Crystals with the wurtzite structure: calculated band gaps

I ran LDA calculations in Elk for 11 crystals with the wurtzite structure, and the table gives the resulting band gaps. The structures were not relaxed in these runs, as that had already been done with PBE. I took the mean atomic mass directly from the formula, as it did not come out of the calculations.

```
crystal  band gap (eV)  mean atomic mass (u)
SiC                2.2                    20
GaP                1.1                    50
BP                 1.0                    21
AlSb               0.8                    74
SnC                0.8                    65
CuCl               0.4                    49
CdSe               0.3                    96
AuI                0.0                   162
WN                 0.0                    99
InSi               0.0                    71
HgS                0.0                   116
```

The band gap and the mean atomic mass tended to move in opposite directions: where the band gap was larger, the mean atomic mass was mostly lower. CdSe and InSi did not fit this. The band gap of CdSe was larger (0.3 eV against 0.0 eV), but its mean atomic mass was higher, 96 u against 71 u.